Crystals of two elements: bulk moduli

Here we have calculated the bulk moduli for 6 crystals of two elements, using LDA as the method and the unnamed code as the program, and collected the results in a table. One column needs no calculation at all: the mean atomic mass comes straight from the formula of each crystal.

| crystal | structure | mean atomic mass (u) | bulk modulus (GPa) |
|---|---|---|---|
| BaAl4 | I4/mmm | 49.05 | 58 |
| PrPt2 | Fd-3m | 177.02 | 186 |
| MoGe2 | I4/mmm | 80.40 | 188 |
| Fe3Co | P4/mmm | 56.62 | 241 |
| NbO2 | P4_2/mnm | 41.63 | 270 |
| Cr2C | P-3m1 | 38.67 | 289 |

There is a clear inverse trend between the bulk modulus and the mean atomic mass. On the whole, the crystals with a higher bulk modulus show a lower mean atomic mass. An exception can be found in MoGe2 and BaAl4. With 188 GPa, MoGe2 has a higher bulk modulus than BaAl4 with 58 GPa, yet its mean atomic mass (80.40 u) is higher than the mean atomic mass of BaAl4 (49.05 u).